**Crystals that contain sulfur: calculated Poisson's ratio, Debye temperature and formation energy**

Calculations with PBEsol in VASP 6.6.1 give the Poisson's ratio, Debye temperature and formation energy listed below for 9 crystals that contain sulfur.

| crystal | structure | Poisson's ratio | elastic Debye temperature (K) | formation energy (eV/atom) |
|---|---|---|---|---|
| InTlAg2S4 | I-4 | 0.3833 | 190.5 | -0.288 |
| CdHg2SeS2 | Cmc2_1 | 0.3773 | 167.8 | -0.310 |
| Cd4Te2SeS | Pm | 0.3663 | 169.1 | -0.449 |
| Mg6TeSe3S2 | P3m1 | 0.3609 | 248.5 | -1.191 |
| Zn2HgS3 | P3m1 | 0.3369 | 259.1 | -0.566 |
| Zn3CdSe2S2 | Cmm2 | 0.3275 | 273.3 | -0.680 |
| Al2GaAg3S6 | P31m | 0.3273 | 329.6 | -0.624 |
| Li3TaSe3S | R3m | 0.2701 | 140.3 | -1.018 |
| Ca2Mg4Te3S3 | C2/m | 0.2427 | 304.1 | -1.311 |

Crystals with a higher Poisson's ratio tend to have a higher formation energy as well. An exception is found in Mg6TeSe3S2 and Al2GaAg3S6: although the Poisson's ratio of Mg6TeSe3S2 is higher (0.3609 against 0.3273), its formation energy is lower than that of Al2GaAg3S6 (-1.191 eV/atom against -0.624 eV/atom). Of all crystals listed, InTlAg2S4 has the highest formation energy (-0.288 eV/atom), while Ca2Mg4Te3S3 has the lowest (-1.311 eV/atom). Among the crystals listed, 3 contain tellurium. Their mean formation energy is -0.984 eV/atom, compared with -0.581 eV/atom for the rest.

Calculations of this sort leave open whether all these crystals can be made. Some of them have so far existed only on paper.